Crystals that contain aluminium and their calculated Debye temperature, elastic constant C33 and mean nearest-neighbour distance

Listed below are the Debye temperature, elastic constant C33 and mean nearest-neighbour distance of 12 crystals that contain aluminium. The values were calculated with UPET 0.3.1 at the PET-OMat-S level.

```
crystal     structure  elastic Debye temperature (K)  C33 (GPa)  mean nearest-neighbour distance (Å)
Cr2AlGaO6          R3                          723.9      324.9                                1.934
Al2GaN3        I4/mmm                          914.2      377.7                                2.038
AlGa5As6         P3m1                          326.6      125.9                                2.489
Al3CuIr          P3m1                          424.7      284.1                                2.490
Al3Rh        P6_3/mmc                          433.1      262.7                                2.523
Mn4Al5Co       P4/mmm                          582.7      184.6                                2.570
TaAlCu2        P4/mmm                          352.1      175.8                                2.594
AlCuIr2          P3m1                          366.8      372.4                                2.604
Zn2AlAuTe4      I-42m                          193.1       59.1                                2.677
NbAl10Mo          R-3                          587.4      229.2                                2.737
NbAl5          P6_322                          583.3      209.5                                2.817
SrAlSn          P-6m2                          265.9       62.9                                2.963
```

A higher Debye temperature is generally accompanied by a higher elastic constant C33, although the trend is not strict. This tendency is not followed by NbAl10Mo and AlCuIr2. Although the Debye temperature of NbAl10Mo is higher (587.4 K against 366.8 K), its elastic constant C33 of 229.2 GPa is lower than the 372.4 GPa of AlCuIr2. With 377.7 GPa, the elastic constant C33 of Al2GaN3 is the highest in the set. The lowest elastic constant C33, 59.1 GPa, is calculated for Zn2AlAuTe4.